This report covers 14 crystals of space group P3m1 that contain phosphorus. Their lattice parameter a and density were obtained from PW91 calculations carried out with GPAW. We list the mean atomic mass as well, but it is fixed by the formula and not computed in these runs.

```
crystal    mean atomic mass (u)  a (Å)  density (g/cm³)
In2AsP                     83.9   4.27             5.01
ScGaAsP                    55.1   4.16             3.64
GaInAsP                    72.6   4.12             4.80
GaInP2                     61.6   4.05             4.31
Ga4As3P                    66.8   4.02             4.78
Ga2InP3                    57.9   4.01             4.20
AlGaInP3                   50.7   4.00             3.71
Al2GaInP4                  45.3   3.96             3.38
AlGa4InP6                  50.5   3.96             3.82
AlGa2P3                    43.2   3.91             3.40
GaAuAsP                    93.1   3.91             6.76
GaAlP2                     39.7   3.90             3.13
GaBP2                      35.6   3.54             3.63
AlBPN                      20.7   3.18             2.95
```

If you compare two crystals from the table, the one with the larger lattice parameter a usually also has the higher mean atomic mass. Compare ScGaAsP with GaAuAsP. Although ScGaAsP has a larger lattice parameter a (4.16 Å versus 3.91 Å), its mean atomic mass is lower (55.1 u versus 93.1 u). In2AsP has the largest lattice parameter a in the table, at 4.27 Å, and AlBPN has the smallest lattice parameter a, at 3.18 Å.